For this exercise, 15 crystals that contain phosphorus were calculated with PBEsol in VASP, and the table gives their elastic constant C33, longitudinal speed of sound, Debye temperature and formation energy.

| crystal | C33 (GPa) | longitudinal speed of sound (km/s) | elastic Debye temperature (K) | formation energy (eV/atom) |
|---|---|---|---|---|
| AlIn2SbP2 (I-4m2) | 81.43 | 4.65 | 277.08 | -0.20 |
| GaIn2As2P (P-4m2) | 92.51 | 4.48 | 278.26 | -0.22 |
| Al4As3P (P3m1) | 152.64 | 6.15 | 401.89 | -0.46 |
| GaB5As3P3 (P3m1) | 331.71 | 7.51 | 619.64 | -0.09 |
| Al2BAs2P (P3m1) | 204.05 | 6.63 | 469.82 | -0.17 |
| SrPd2P2 (I4/mmm) | 203.15 | 5.27 | 366.77 | -0.89 |
| Al5Sb3P2 (R3m) | 125.45 | 5.41 | 339.56 | -0.21 |
| Al3SbP2 (P3m1) | 142.91 | 6.18 | 399.18 | -0.35 |
| Ba2PI (R-3m) | 41.34 | 3.25 | 177.86 | -1.54 |
| RbAg2PS4 (I-42m) | 43.46 | 3.89 | 216.58 | -0.49 |
| K2ZnCdP2 (P-6m2) | 40.70 | 4.49 | 296.79 | -0.36 |
| Ga3In2As4P (R3m) | 129.94 | 4.61 | 296.63 | -0.25 |
| Li4PH (I4_1/a) | 78.84 | 6.45 | 470.84 | -0.53 |
| Sr2Au2AsP (P-6m2) | 84.75 | 3.89 | 257.69 | -0.93 |
| Al4GaAs3P2 (I-4m2) | 116.41 | 6.17 | 412.52 | -0.45 |

In this set, no crystal has an elastic constant C33 above that of GaB5As3P3 (331.71 GPa), and none has one below that of K2ZnCdP2 (40.70 GPa). Crystals with a higher elastic constant C33 mostly have a higher longitudinal speed of sound as well. A case that runs against it is Ga3In2As4P, whose elastic constant C33 of 129.94 GPa exceeds the 78.84 GPa of Li4PH, while its longitudinal speed of sound of 4.61 km/s is lower than the value for Li4PH, 6.45 km/s.